### Mean nearest-neighbour distance and formation energy computed for crystals of space group Pn-3m

Below are calculated values of the mean nearest-neighbour distance and formation energy for 13 crystals of space group Pn-3m, obtained with PET-MAD-S 1.6 in UPET.

```
crystal,mean nearest-neighbour distance (Å),formation energy (eV/atom)
Hg3Bi2,3.03,0.2700
Hg3Sb2,2.96,0.2959
Hg3As2,2.81,0.3671
Zn3Sb2,2.72,0.0706
Hg3P2,2.72,0.5123
Zn3As2,2.53,-0.0559
Zn3P2,2.44,-0.1024
Ag2S,2.35,-0.0764
Cd2HF3,2.31,-1.7360
Au2S,2.29,-0.1133
Mg3BeC2,2.26,0.2531
Cd2H3F,2.25,-0.1953
Cu2S,2.13,-0.1132
```

Hg3Bi2 stands out with the largest mean nearest-neighbour distance, 3.03 Å, whereas the smallest value, 2.13 Å, is found for Cu2S. On the whole, crystals with a larger mean nearest-neighbour distance also tend to have a higher formation energy, although the trend is not without exceptions. Zn3P2 and Mg3BeC2 run against this tendency. Although the mean nearest-neighbour distance of Zn3P2 is larger, 2.44 Å as against 2.26 Å, its formation energy (-0.1024 eV/atom) is lower than that of Mg3BeC2 (0.2531 eV/atom). The same holds for Hg3Bi2 relative to Hg3P2, where the mean nearest-neighbour distance is larger for Hg3Bi2 (3.03 Å versus 2.72 Å) while the formation energy is lower for Hg3Bi2, at 0.2700 eV/atom against 0.5123 eV/atom. A similar mean nearest-neighbour distance, 2.31 Å for Cd2HF3 and 2.29 Å for Au2S, does not mean a similar formation energy here: the values are -1.7360 eV/atom and -0.1133 eV/atom. Replacing one element by its heavier group neighbours raises the mean nearest-neighbour distance at each step: Hg3P2 2.72 Å, Hg3As2 2.81 Å, Hg3Sb2 2.96 Å, Hg3Bi2 3.03 Å.